Computed formation energy, Fermi velocity, degree of spin polarisation near the Fermi level and net spin moment per atom of crystals of three elements

For 6 crystals of three elements, the table gives the formation energy, Fermi velocity, degree of spin polarisation near the Fermi level and net spin moment per atom. The values come from calculations with PBE, carried out in GPAW.

| crystal | formation energy (eV/atom) | mean Fermi velocity (×10⁵ m/s) | degree of spin polarisation (%) | net moment per atom (μB) |
|---|---|---|---|---|
| Ni2PdPt (P4mm) | -0.01 | 2.73 | 58 | 0.5 |
| CdCoO2 (P4/mmm) | -0.58 | 1.13 | 98 | 0.8 |
| Mn2FeSn (Heusler) | 0.13 | 3.70 | 19 | 2.0 |
| MnFeNi2 (P4mm) | 0.04 | 2.07 | 26 | 1.0 |
| MnCrTe2 (P4/mmm) | 0.01 | 5.74 | 22 | 2.1 |
| AlCo2Ni (P-6m2) | -0.05 | 1.99 | 63 | 0.9 |

At 5.74 ×10⁵ m/s, the Fermi velocity of MnCrTe2 is the highest in the table. At the other end stands CdCoO2, with 1.13 ×10⁵ m/s. The degree of spin polarisation near the Fermi level and the Fermi velocity broadly run in opposite directions. Ni2PdPt and MnFeNi2 form an exception. The degree of spin polarisation near the Fermi level of Ni2PdPt (58 %) is higher than that of MnFeNi2 (26 %). Even so, the Fermi velocity of Ni2PdPt (2.73 ×10⁵ m/s) is higher than that of MnFeNi2 (2.07 ×10⁵ m/s). Averaged over the 3 crystals that contain manganese, the Fermi velocity is 3.84 ×10⁵ m/s. For the remaining crystals the mean is 1.95 ×10⁵ m/s.